## Crystals that contain lead: minimum direct gaps

Listed are 6 crystals that contain lead with their minimum direct gaps, as calculated with LDA in GPAW 26.7.0. All structures had been relaxed with rev-vdW-DF2 before these calculations. Mean atomic masses follow from the chemical formulas and are not results of the calculations.

```
crystal          minimum direct gap (eV)  mean atomic mass (u)
ZnPbSe2 (P-6m2)                     0.20                 107.6
PbHClO (C2/m)                       2.64                  64.9
ZrPbCO (P3m1)                       0.38                  81.6
SnPbO2 (Cm)                         1.48                  89.5
PbBr2 (Cmce)                        2.30                 122.3
SnPb3O4 (I4mm)                      1.82                 100.5
```

The minimum direct gap is largest for PbHClO, at 2.64 eV, and smallest for ZnPbSe2, at 0.20 eV. There is no evident relation between the minimum direct gap and the mean atomic mass among the crystals listed.